We calculated the mean nearest-neighbour distance and density of 19 crystals of space group Pm. The method was PBEsol, and the program was the unnamed code. The results fill the table below. The mean atomic mass is not a calculated result. It follows directly from each formula.

| crystal | mean atomic mass (u) | mean nearest-neighbour distance (Å) | density (g/cm³) |
|---|---|---|---|
| GaIn2B5N8 | 29.1 | 1.610 | 5.23 |
| Mg2ZnNiO4 | 29.6 | 1.950 | 4.23 |
| Mn3CoB4 | 33.4 | 1.967 | 6.98 |
| MgGaInSnN4 | 47.9 | 2.020 | 5.85 |
| AlIn3N4 | 53.4 | 2.020 | 6.30 |
| CuAgGe2P2S2 | 55.3 | 2.255 | 4.64 |
| Ni8Si7Ge | 46.2 | 2.271 | 6.41 |
| Si3Ge | 39.2 | 2.358 | 3.16 |
| HfCoSiGe | 84.5 | 2.410 | 9.37 |
| NiPd3Ir4Si5Ge3 | 94.1 | 2.410 | 10.78 |
| NiPd3SiGe3 | 78.0 | 2.417 | 8.72 |
| Ga2In2As3P | 78.1 | 2.466 | 5.28 |
| TiPtSi2 | 74.8 | 2.489 | 8.19 |
| Fe7Ni3Rh4 | 69.9 | 2.499 | 9.85 |
| Ca4ZrHf3S12 | 58.6 | 2.559 | 4.68 |
| Zr3HfSi8 | 56.4 | 2.562 | 5.78 |
| Sn2TeS | 99.3 | 2.770 | 5.66 |
| GeSnTe2 | 111.6 | 2.900 | 6.39 |
| NaScBi2Sb2 | 121.6 | 3.107 | 7.57 |

The mean nearest-neighbour distance ranges from 1.610 Å for GaIn2B5N8 up to 3.107 Å for NaScBi2Sb2. The mean atomic mass and the mean nearest-neighbour distance tend to rise together. Where the mean atomic mass is higher, the mean nearest-neighbour distance is usually larger too. Not every crystal fits. NiPd3Ir4Si5Ge3 has a higher mean atomic mass than Zr3HfSi8, 94.1 u against 56.4 u. Yet its mean nearest-neighbour distance is smaller, 2.410 Å against 2.562 Å. The same happens with HfCoSiGe and Ca4ZrHf3S12. Of the two, HfCoSiGe has the higher mean atomic mass (84.5 u against 58.6 u). Its mean nearest-neighbour distance, though, is smaller: 2.410 Å against 2.559 Å.